## A table of maximum atomic spin moment and elastic constant C12 for crystals with the cubic Laves structure

For 10 crystals with the cubic Laves structure, the maximum atomic spin moment and elastic constant C12 were computed with PBEsol in the unnamed plane-wave code, and the results appear in the table.

<table>
<tr><th>crystal</th><th>max. spin moment of an atom (μB)</th><th>C12 (GPa)</th></tr>
<tr><td>ScCo2</td><td>0.84</td><td>58.58</td></tr>
<tr><td>TiZn2</td><td>0.80</td><td>73.53</td></tr>
<tr><td>ScFe2</td><td>1.56</td><td>117.50</td></tr>
<tr><td>ZrFe2</td><td>1.73</td><td>136.69</td></tr>
<tr><td>MnCo2</td><td>3.34</td><td>153.96</td></tr>
<tr><td>ZrMn2</td><td>0.78</td><td>165.51</td></tr>
<tr><td>MgRu2</td><td>0.40</td><td>171.10</td></tr>
<tr><td>Co2Mo</td><td>0.53</td><td>188.08</td></tr>
<tr><td>TaCo2</td><td>0.30</td><td>193.49</td></tr>
<tr><td>Co2W</td><td>0.21</td><td>226.15</td></tr>
</table>

- The maximum atomic spin moment ranged from 0.21 μB for Co2W to 3.34 μB for MnCo2.
- Broadly, the crystals with the larger maximum atomic spin moments were those with the lower elastic constants C12.
- A counterexample came from MnCo2 and ScCo2: with 3.34 μB the maximum atomic spin moment of MnCo2 was larger than the 0.84 μB of ScCo2, but its elastic constant C12 of 153.96 GPa was higher than 58.58 GPa.